Listed here are 6 crystals of two elements together with their volumes per atom, which were obtained from PBEsol+D4 calculations in GPAW 26.7.0. The column of mean atomic masses is derived from the formulas rather than computed.

| crystal | mean atomic mass (u) | volume per atom (Å³) |
|---|---|---|
| YCu (CsCl type) | 76.23 | 19.67 |
| In3Sb (Cu3Au type) | 116.55 | 25.48 |
| ZrC (NiAs type) | 51.62 | 12.56 |
| MoS2 (P-3m1) | 53.36 | 16.25 |
| BiO (R3m) | 112.49 | 20.51 |
| SnSe2 (CdI2 type) | 92.22 | 24.73 |

- Across the table, the volume per atom ranges from 12.56 Å³ for ZrC to 25.48 Å³ for In3Sb.
- In most cases, a larger volume per atom goes together with a higher mean atomic mass.
- This does not hold for SnSe2 compared with BiO. With a larger volume per atom, 24.73 Å³ versus 20.51 Å³, SnSe2 nonetheless has a lower mean atomic mass, 92.22 u versus 112.49 u.